**Ionisation energy and minimum direct gap of films that contain oxygen**

This table reports calculated ionisation energy and minimum direct gap for 15 films that contain oxygen. The calculations were made with r2SCAN in the unnamed code. All structures had first been relaxed using PBEsol.

```
crystal          crystal structure    film  ionisation energy (eV)  minimum direct gap (eV)
Sc2Si2O7(110)                 C2/m  15.2 Å                     7.5                    4.760
YAlO3(11-20)                  R-3c   5.3 Å                     6.6                    4.677
Sr2ZrHfO6(100)                I4/m   5.7 Å                     5.5                    4.418
HfGeO4(101)                 I4_1/a   8.8 Å                     6.5                    4.066
CdTiO3(10-11)                  R-3  17.3 Å                     6.4                    3.415
Ca3CdO4(110)                P4/mmm  11.9 Å                     4.3                    2.739
AlBiO3(11-20)                  R3c  10.7 Å                     6.1                    2.661
SrTaNO2(010)                Pmc2_1  17.2 Å                     5.7                    1.974
Bi2SeO2(100)                I4/mmm   3.9 Å                     5.1                    1.873
In2Ag3BiO6(010)               C2/m   5.1 Å                     4.9                    1.399
Zn3CdO4(11-20)                P3m1   8.2 Å                     6.0                    1.333
In4Te3O3(010)                   Cm   6.3 Å                     5.7                    0.968
TiWO4(100)                    Imm2   4.0 Å                     4.6                    0.851
AlIn2Cu3O6(010)               C2/m  14.2 Å                     4.0                    0.506
LaCoO3(11-20)                 R-3c  10.8 Å                     5.2                    0.313
```

Of the crystals in the table, Sc2Si2O7(110) has the largest minimum direct gap (4.760 eV) and LaCoO3(11-20) the smallest (0.313 eV). Where one crystal has a larger minimum direct gap than another, its ionisation energy is in most cases higher too. Compared with In4Te3O3(010), Ca3CdO4(110) has a larger minimum direct gap, 2.739 eV against 0.968 eV. Its ionisation energy, however, is lower: 4.3 eV for Ca3CdO4(110) and 5.7 eV for In4Te3O3(010). Crystals that contain indium, of which there are 3, average 0.958 eV in minimum direct gap, while the others average 2.757 eV.